The table below lists the shear modulus and longitudinal speed of sound of 12 crystals of space group Pm-3m, as I calculated them with PBEsol in Quantum ESPRESSO.

| crystal | shear modulus (GPa) | longitudinal speed of sound (km/s) |
|---|---|---|
| Hf3MoC4 | 197.1 | 6.68 |
| Ca3ZnO4 | 79.9 | 7.52 |
| Mg3GaC | 46.3 | 6.49 |
| Sr3BiN | 40.0 | 4.16 |
| Mg3PbSe4 | 36.4 | 4.48 |
| NaLi3H4 | 33.4 | 8.64 |
| Li8SeS3 | 31.7 | 6.36 |
| La3AlP | 28.6 | 4.37 |
| Na8SeS3 | 17.4 | 4.96 |
| Na8Se3O | 13.4 | 4.15 |
| K8SeS3 | 9.7 | 4.04 |
| Cs3LiBr4 | 6.2 | 2.49 |

As a rule, the longitudinal speed of sound and the shear modulus rise together in this table, though not in every case. One deviation concerns NaLi3H4 and Mg3GaC: with 8.64 km/s against 6.49 km/s, NaLi3H4 has the higher longitudinal speed of sound, yet its shear modulus, 33.4 GPa, is lower than the 46.3 GPa of Mg3GaC. The shear modulus of Hf3MoC4, 197.1 GPa, is the highest in the table, and that of Cs3LiBr4, 6.2 GPa, is the lowest.